Calculations with r2SCAN in the unnamed code have now been completed for 17 films that contain aluminium, and the table presents the resulting surface energy, ionisation energy and mean nearest-neighbour distance.

| crystal | crystal structure | film | surface energy (J/m²) | ionisation energy (eV) | mean nearest-neighbour distance (Å) |
|---|---|---|---|---|---|
| AlGaBi2(11-20) | P3m1 | 11.2 Å | 0.38 | 4.54 | 2.73 |
| AlIn4Sb5(010) | Cm | 4.6 Å | 0.39 | 5.08 | 2.73 |
| BaAlGeF(101) | P4/nmm | 7.7 Å | 0.70 | 2.18 | 2.53 |
| Al2In3As5(11-20) | R3m | 8.4 Å | 0.61 | 5.35 | 2.53 |
| AlGa2As3(100) | Imm2 | 6.0 Å | 0.81 | 5.39 | 2.44 |
| SrAlGaSe4(101) | P4/nbm | 7.2 Å | 0.62 | 5.92 | 2.44 |
| AlInP2(11-20) | R3m | 4.0 Å | 0.66 | 5.98 | 2.36 |
| Mg2AlAgS4(100) | I-42m | 5.7 Å | 0.92 | 6.35 | 2.27 |
| Y3AlN4(11-20) | R-3m | 8.3 Å | 2.07 | 2.97 | 2.17 |
| Al3GaP2N2(11-20) | P3m1 | 3.5 Å | 0.46 | 6.04 | 1.97 |
| Al2In2PN3(010) | Cm | 5.3 Å | 1.23 | 5.40 | 1.96 |
| LaAlO3(11-20) | R-3c | 8.0 Å | 1.49 | 6.36 | 1.96 |
| ScAlIn2N4(010) | Cm | 5.1 Å | 1.69 | 4.94 | 1.95 |
| Al2GaIn3N6(010) | Cm | 14.9 Å | 1.59 | 5.24 | 1.93 |
| AlAgO2(10-10) | P6_3/mmc | 5.0 Å | 0.98 | 5.24 | 1.90 |
| Li3Al2GaO6(010) | C2/m | 4.3 Å | 2.36 | 5.66 | 1.85 |
| Al2O3(11-20) | R-3c | 4.8 Å | 2.16 | 6.96 | 1.80 |

The values of surface energy are bounded by those of Li3Al2GaO6(010) and AlGaBi2(11-20), at 2.36 J/m² and 0.38 J/m² respectively. The table shows a tendency for the mean nearest-neighbour distance to decrease as the surface energy increases, though not without exceptions. One departure from the trend concerns Y3AlN4(11-20) and AlAgO2(10-10). With a surface energy of 2.07 J/m², Y3AlN4(11-20) lies above AlAgO2(10-10) at 0.98 J/m², but its mean nearest-neighbour distance, 2.17 Å, is larger than that of AlAgO2(10-10), 1.90 Å. Another exception concerns AlGa2As3(100) and Al3GaP2N2(11-20). With a surface energy of 0.81 J/m², AlGa2As3(100) exceeds Al3GaP2N2(11-20) (0.46 J/m²) in this respect, but its mean nearest-neighbour distance (2.44 Å) is larger than that of Al3GaP2N2(11-20) (1.97 Å). For the 4 entries that contain oxygen, the mean surface energy amounts to 1.75 J/m², as against 0.93 J/m² for the remainder.